The work function, net spin moment per atom and density of states near the Fermi level were calculated for 6 films with (110) faces that contain tellurium. The method is PBEsol. The program is VASP.

\begin{tabular}{lrrrrr}
\hline
crystal & crystal structure & film & work function (eV) & net moment per atom (μB) & DOS within 0.2 eV of the Fermi level (states/eV per atom) \\
\hline
Cr3Te4(110) & C2/m & 11.2 Å & 4.7 & 1.4 & 0.372 \\
Mn3Cd2Te5(110) & – & 10 Å, Cd at the surface & 3.9 & 1.3 & 0.554 \\
Eu2TeS(110) & P4/mmm & 9.1 Å & 3.0 & 3.5 & 2.401 \\
Mn3Zn2Te5(110) & – & 10 Å, Zn at the surface & 4.3 & 1.3 & 0.487 \\
MnTe(110) & rock salt & 3.9 Å & 4.4 & 2.4 & 0.490 \\
Mn3Sn2Te5(110) & – & 10 Å, Sn at the surface & 3.9 & 1.2 & 0.600 \\
\hline
\end{tabular}

Crystals with a larger work function mostly have a lower density of states near the Fermi level. The tendency does not hold for MnTe(110) and Mn3Zn2Te5(110). The work function of MnTe(110) is larger (4.4 eV, against 4.3 eV for Mn3Zn2Te5(110)). Its density of states near the Fermi level is higher (0.490 states/eV per atom, against 0.487 states/eV per atom). The largest value of the density of states near the Fermi level is 2.401 states/eV per atom, for Eu2TeS(110). The smallest is 0.372 states/eV per atom, for Cr3Te4(110).